## Results for band gaps of crystals that contain silicon

Below, 8 crystals that contain silicon are listed together with their band gaps, which were obtained from LDA calculations in FLEUR. Relaxation of the crystal structures was carried out earlier with PBE. It should be kept in mind that the mean atomic mass is given by the formula alone.

| crystal | band gap (eV) | mean atomic mass (u) |
|---|---|---|
| SiC (P3m1) | 1.7 | 20.05 |
| ZnSiN2 (R3m) | 0.7 | 30.37 |
| Si5Ge (I-4m2) | 0.5 | 35.51 |
| SiGe5N8 (R-3m) | 2.0 | 35.95 |
| CoNiSi (half-Heusler) | 0.0 | 48.57 |
| Si3Ge4Sn (R3m) | 0.0 | 61.69 |
| PtIr3Si4 (P4mm) | 0.0 | 110.51 |
| Pt2Si (P6_3/mmc) | 0.0 | 139.41 |

Crystals with a larger band gap tend to have a lower mean atomic mass. This tendency is not followed by SiGe5N8 and ZnSiN2. Although SiGe5N8 has the larger band gap (2.0 eV, compared with 0.7 eV for ZnSiN2), its mean atomic mass of 35.95 u is higher than the 30.37 u of ZnSiN2.